## Crystals that contain palladium: longitudinal speed of sound and Young's modulus

For 10 crystals that contain palladium we compute the longitudinal speed of sound and Young's modulus with PET-OMat-S, using UPET, and collect the results in the table below.

| crystal | structure | longitudinal speed of sound (km/s) | Young's modulus (GPa) |
|---|---|---|---|
| CoPd3B4 | Pm | 5.7 | 155.4 |
| FeCo3Ni3Pd | P4mm | 5.6 | 205.1 |
| MnFeNi5Pd | P4/mmm | 5.2 | 209.9 |
| NiPd | P4/nmm | 5.0 | 172.6 |
| FeCoPd2 | Pmmm | 5.0 | 192.1 |
| Pd2SiGe | P4mm | 4.7 | 108.8 |
| MnPd7 | Cmmm | 4.2 | 130.4 |
| LaPd2Pt3 | Cmmm | 4.1 | 151.0 |
| SrPd2 | cubic Laves | 3.9 | 81.0 |
| ZrPdTe4 | P-3m1 | 2.7 | 36.4 |

The longitudinal speed of sound and the Young's modulus largely move together: where the longitudinal speed of sound is higher, the Young's modulus is usually higher too. One exception concerns CoPd3B4 and MnFeNi5Pd: CoPd3B4 has the higher longitudinal speed of sound, 5.7 km/s compared with 5.2 km/s, but its Young's modulus, 155.4 GPa, is lower than the 209.9 GPa of MnFeNi5Pd.